The bulk modulus, Young's modulus and Poisson's ratio shown here for 7 crystals of space group P4/mmm that contain hydrogen were not measured but calculated, with PBE as implemented in VASP.

```
crystal  bulk modulus (GPa)  Young's modulus (GPa)  Poisson's ratio
InH2F                  53.5                   68.2             0.29
LiNiH2                107.5                  161.8             0.25
Sr2PH                  38.9                   64.4             0.22
TiNbH4                158.7                  149.5             0.34
GaH2F                  65.8                  102.2             0.24
Sr2AsH                 35.7                   60.8             0.22
ScH2F                  55.2                   69.2             0.29
```

The bulk modulus and the Poisson's ratio tended to rise together: where the bulk modulus was higher, the Poisson's ratio was usually higher as well. This did not hold for GaH2F and InH2F. The bulk modulus of GaH2F, 65.8 GPa, exceeded that of InH2F, 53.5 GPa, but the Poisson's ratio of GaH2F was lower, at 0.24 against 0.29.